# Formation energy, minimum direct gap, longitudinal speed of sound and mean nearest-neighbour distance computed for crystals that contain magnesium

For this table I ran GPAW with PBEsol on 16 crystals that contain magnesium and took their formation energy, minimum direct gap, longitudinal speed of sound and mean nearest-neighbour distance from the output.

| crystal | formation energy (eV/atom) | minimum direct gap (eV) | longitudinal speed of sound (km/s) | mean nearest-neighbour distance (Å) |
|---|---|---|---|---|
| SrMgTi2O6 (Fm-3m) | -2.900 | 1.944 | 8.687 | 2.087 |
| MgO (rock salt) | -2.768 | 4.621 | 9.570 | 2.109 |
| MgCdO2 (P4/mmm) | -1.790 | 2.109 | 6.347 | 2.257 |
| MgPbN2 (R-3m) | 0.124 | 0.580 | 5.556 | 2.301 |
| MgSiP2 (I-42d) | -0.418 | 1.145 | 7.176 | 2.324 |
| Mg2ScCuS4 (I-42m) | -1.283 | 2.178 | 5.653 | 2.362 |
| MgZnSe2 (R3m) | -0.922 | 1.573 | 4.389 | 2.472 |
| NaMg2AlSe4 (I-42m) | -1.093 | 2.428 | 4.045 | 2.493 |
| Mg3TeSeS (Imm2) | -1.124 | 2.010 | 4.508 | 2.559 |
| MgPbSe2 (R-3m) | -0.860 | 0.795 | 3.885 | 2.836 |
| LiMgSb (P6_3mc) | -0.504 | 1.339 | 3.944 | 2.844 |
| MgPbTeSe (R3m) | -0.707 | 0.870 | 3.589 | 2.907 |
| K2Mg2SbP (P4mm) | -0.606 | 1.209 | 4.315 | 2.977 |
| Ca2MgTe3 (P-3m1) | -1.359 | 2.392 | 4.120 | 3.056 |
| KMgSb (P4/nmm) | -0.596 | 1.338 | 3.713 | 3.133 |
| RbMgSb (P4/nmm) | -0.588 | 1.149 | 3.270 | 3.171 |

The spread in longitudinal speed of sound is set by MgO, at 9.570 km/s, and RbMgSb, at 3.270 km/s. I see a general trend: a larger mean nearest-neighbour distance usually comes with a lower longitudinal speed of sound. I'd point out K2Mg2SbP and MgPbSe2 as a counterexample. K2Mg2SbP has a mean nearest-neighbour distance of 2.977 Å and MgPbSe2 one of 2.836 Å, while their longitudinal speeds of sound are 4.315 km/s and 3.885 km/s, so the longitudinal speed of sound of K2Mg2SbP is higher. Split by whether they contain oxygen, the crystals give mean longitudinal speeds of sound of 8.201 km/s (those 3) and 4.474 km/s (the rest).